# Crystals that contain nickel: density, density of states near the Fermi level and mean nearest-neighbour distance

Calculated with GAM in VASP 6.6.1, the density, density of states near the Fermi level and mean nearest-neighbour distance of 10 crystals that contain nickel are collected in the table below.

| crystal | density (g/cm³) | DOS within 0.2 eV of the Fermi level (states/eV per atom) | mean nearest-neighbour distance (Å) |
|---|---|---|---|
| Sr2NiCuP2 (P-6m2) | 4.81 | 0.41 | 2.6112 |
| Zr6In2Ni (P-62m) | 7.00 | 1.24 | 2.8815 |
| Al2NiRh (Heusler) | 6.92 | 0.63 | 2.5610 |
| Zr6NiGe2 (P-62m) | 7.00 | 0.90 | 2.7830 |
| TiAl3Ni2 (P4/mmm) | 5.13 | 0.59 | 2.5470 |
| TaAl3Ni2 (P4/mmm) | 7.79 | 0.39 | 2.5522 |
| Sr2NiCuSb2 (P-6m2) | 5.49 | 0.66 | 2.8900 |
| NiSi2 (fluorite) | 5.05 | 0.29 | 2.3061 |
| NiPt2Sn (P4/mmm) | 15.10 | 0.46 | 2.8005 |
| Ni3Sn4 (C2/m) | 8.43 | 0.43 | 2.6113 |

In general, a higher density of states near the Fermi level goes with a larger mean nearest-neighbour distance in this table. An exception is TiAl3Ni2 against Sr2NiCuP2: TiAl3Ni2 has the higher density of states near the Fermi level of the two (0.59 states/eV per atom against 0.41 states/eV per atom), yet its mean nearest-neighbour distance of 2.5470 Å is smaller than that of Sr2NiCuP2 (2.6112 Å). Of all entries, Sr2NiCuSb2 shows the largest mean nearest-neighbour distance and NiSi2 the smallest, with 2.8900 Å and 2.3061 Å respectively.